The band gaps of crystals that contain indium from calculation

For 10 crystals that contain indium, the band gaps listed in the table are results of calculations carried out with the unnamed plane-wave code at the HSE06 level. The structures had been optimised beforehand with PBEsol, a different method from that of the present calculations. Only the mean atomic mass is independent of the calculations, being determined by the formula alone.

```
crystal     structure  mean atomic mass (u)  band gap (eV)
AlIn3Sb3As        R3m                101.46           0.66
ScInN2         P4/mmm                 46.95           1.66
InAlN2          P-3m1                 42.45           2.19
InAgO2           R-3m                 63.67           1.63
Al2GaInS6          Cm                 43.09           2.09
GaInN2         Pmc2_1                 53.14           1.61
In2Ni3S2         R-3m                 67.12           0.00
InCuSe2          C2/m                 84.08           0.00
Sc2InCo        P4/mmm                 65.92           0.00
ScZnInO4          R3m                 41.31           3.49
```

On the whole, the mean atomic mass and the band gap move in opposite directions: where the mean atomic mass is higher, the band gap is usually smaller. One departure from the trend concerns AlIn3Sb3As and In2Ni3S2. Although the mean atomic mass of AlIn3Sb3As is higher, at 101.46 u compared with 67.12 u, its band gap is larger, 0.66 eV against 0.00 eV.